# Computed net spin moment per atom and band gap of crystals that contain caesium

The following 8 crystals that contain caesium were calculated with PBE in CP2K, and the table reports their net spin moment per atom and band gap.

```
crystal      structure  net moment per atom (μB)  band gap (eV)
CsMnI3        P6_3/mmc                      0.00          2.065
Cs2ZrCu3F12       R-3m                      0.17          2.058
CsCuCl3       P6_3/mmc                      0.20          0.000
CsCrP2Se7           C2                      0.27          0.851
Cs2ZrNi3F12       R-3m                      0.33          1.077
Cs3FeF6          Fm-3m                      0.50          1.818
CsCoCl3       P6_3/mmc                      0.60          0.000
CsMn2P2         I4/mmm                      0.75          0.000
```

The net spin moments per atom range from 0.00 μB for CsMnI3 to 0.75 μB for CsMn2P2. In general, the band gap falls as the net spin moment per atom rises, though not in every case. Cs3FeF6 and CsCuCl3 run counter to this tendency. Cs3FeF6 has the larger net spin moment per atom of the two, 0.50 μB against 0.20 μB, but a larger band gap, 1.818 eV against 0.000 eV.

With PBE, calculated band gaps usually fall below the measured values.